How crystals of four elements compare in mean nearest-neighbour distance and density

What follows are the calculated mean nearest-neighbour distance and density of 14 crystals of four elements. The method was LDA, and the program was SIESTA. The calculations did not produce the mean atomic mass. It follows from the formula of each crystal.

```
crystal             mean nearest-neighbour distance (Å)  mean atomic mass (u)  density (g/cm³)
InSnBiTe4 (R3m)                                    3.03                   136              7.2
Cd2Sn2Se3S (R3m)                                   2.82                    91              6.5
Al3NiCuIr (Cmcm)                                   2.45                    66              8.6
MgZn2CdSe4 (P3m1)                                  2.48                    73              5.0
Sr2NbPbO6 (P4/mmm)                                 2.19                    57              6.7
GeAs2Te2S2 (R3m)                                   2.70                    77              5.7
W4TeSe4S3 (Cm)                                     2.47                   106              9.0
MnZn3Be3Co (P-4m2)                                 2.37                    42              6.9
NiPtIr2Si4 (Pm)                                    2.36                    94             11.4
Sr2HfRuO6 (I4/m)                                   2.09                    55              7.4
Pb4Te2SeS (R3m)                                    3.07                   149              8.4
NbVPC (R3m)                                        2.19                    47              6.4
Sr2TaBiO6 (Pmm2)                                   2.08                    66              6.8
Zr3Ge2Sn3C4 (P3m1)                                 2.24                    69              6.0
```

The mean nearest-neighbour distance and the mean atomic mass mostly move together. A larger mean nearest-neighbour distance usually comes with a higher mean atomic mass. The tendency does not hold for MnZn3Be3Co and Sr2TaBiO6. Of the two, MnZn3Be3Co has the larger mean nearest-neighbour distance, at 2.37 Å compared with 2.08 Å. But its mean atomic mass of 42 u is lower than the 66 u of Sr2TaBiO6.